Here we have 10 sheets that contain zirconium, and for each of them the minimum direct gap, ionisation energy and electron affinity as calculated with HSE06@PBE. The calculations were run in GPAW 26.7.0. The structures used here were not relaxed with the same method. They had been relaxed earlier with PBEsol.

| crystal | minimum direct gap (eV) | ionisation energy (eV) | electron affinity (eV) |
|---|---|---|---|
| ZrHfO4 | 6.70 | 9.1 | 2.53 |
| Zr2Se3S | 1.72 | 6.8 | 5.17 |
| ZrSn2Se6 | 1.66 | 6.3 | 5.18 |
| ZrHf2Se6 | 1.44 | 5.9 | 4.61 |
| Zr3Se4S2 | 2.28 | 6.2 | 4.74 |
| ZrMo2O8 | 5.19 | 10.0 | 4.89 |
| ZrSn2S6 | 2.45 | 7.2 | 5.27 |
| Zr2SeS3 | 1.73 | 6.5 | 4.85 |
| ZrTe2O8 | 4.76 | 10.4 | 5.66 |
| ZrTe2 | 1.27 | 5.7 | 4.80 |

As a rule, though not a strict one, the crystals with a larger minimum direct gap are also those with a higher ionisation energy. One exception is ZrHfO4 compared with ZrTe2O8. Although the minimum direct gap of ZrHfO4 is larger, at 6.70 eV against 4.76 eV, its ionisation energy of 9.1 eV is lower than the 10.4 eV of ZrTe2O8. Averaged over the 3 crystals that contain oxygen, the minimum direct gap comes to 5.55 eV. For the remaining crystals the mean is 1.79 eV.